**Point defects in crystals that contain tellurium, calculated change in volume per atom and maximum gap near the Fermi level**

Below are calculated values of the change in volume per atom and maximum gap near the Fermi level for 8 point defects in crystals that contain tellurium. The method throughout was rVV10, run in the unnamed code.

| crystal | crystal structure | defect | change in volume (%) | max. gap near the Fermi level (eV) |
|---|---|---|---|---|
| As2Te3 | P-1 | P-doped, cell of 50 atoms | -0.25 | 0.349 |
| ScGe2SbTe5 | P3m1 | Br-doped, cell of 36 atoms | 0.26 | 0.576 |
| YGe2SbTe5 | P3m1 | 14.3% Pb | 0.69 | 0.599 |
| Al2GaTe3 | C2/m | Cd-doped, cell of 36 atoms | 0.19 | 0.730 |
| Y2Ge2Te5 | P-3m1 | Sn-doped, cell of 36 atoms | 1.10 | 0.858 |
| Bi4Sb2Te8S | C2/m | Mg-doped, cell of 30 atoms | -1.82 | 0.343 |
| BiSbTe3 | R3m | In-doped, cell of 35 atoms | -0.88 | 0.395 |
| MoTeS | R3m | 8.33% As | -0.08 | 0.336 |

The change in volume per atom is largest for Sn-doped Y2Ge2Te5 (1.10 %) and smallest for Mg-doped Bi4Sb2Te8S (-1.82 %). On the whole, crystals with a larger maximum gap near the Fermi level also have a larger change in volume per atom. The tendency is not without exceptions. It does not hold for In-doped BiSbTe3 against MoTeS with 8.33% As: maximum gap near the Fermi level 0.395 eV against 0.336 eV, but change in volume per atom -0.88 % against -0.08 %, so the change in volume per atom of In-doped BiSbTe3 is smaller. Although the maximum gap near the Fermi level of P-doped As2Te3 (0.349 eV) is close to that of Mg-doped Bi4Sb2Te8S (0.343 eV), the change in volume per atom is quite different, -0.25 % for P-doped As2Te3 and -1.82 % for Mg-doped Bi4Sb2Te8S. The 3 crystals that contain germanium have a mean change in volume per atom of 0.68 %, against -0.57 % for the others.